Crystals that contain rhenium: calculated volume per atom, density of states near the Fermi level and net spin moment per atom

Calculations with PBE in Quantum ESPRESSO 7.5 were carried out for 7 crystals that contain rhenium, and the resulting volume per atom, density of states near the Fermi level and net spin moment per atom are collected below.

| crystal | volume per atom (Å³) | DOS within 0.2 eV of the Fermi level (states/eV per atom) | net moment per atom (μB) |
|---|---|---|---|
| Sr2MgReO6 (Fm-3m) | 12.61 | 0.368 | 0.10 |
| CoRePb2O6 (I4/m) | 12.81 | 0.458 | 0.21 |
| Sr2ZnReO6 (Fm-3m) | 12.84 | 0.411 | 0.10 |
| BaSrMgReO6 (F-43m) | 13.06 | 0.388 | 0.10 |
| FeNiPtRe (Pmmm) | 13.12 | 1.262 | 0.59 |
| Ba2InReO6 (Fm-3m) | 14.39 | 0.415 | 0.20 |
| YFe2ReSi2 (Cmmm) | 14.97 | 0.838 | 0.56 |

The density of states near the Fermi level and the net spin moment per atom tend to rise together, with a higher density of states near the Fermi level usually accompanied by a larger net spin moment per atom. The 3 crystals that contain strontium have a mean density of states near the Fermi level of 0.389 states/eV per atom, the others one of 0.743 states/eV per atom. The density of states near the Fermi level is highest for FeNiPtRe, with 1.262 states/eV per atom, and lowest for Sr2MgReO6, with 0.368 states/eV per atom.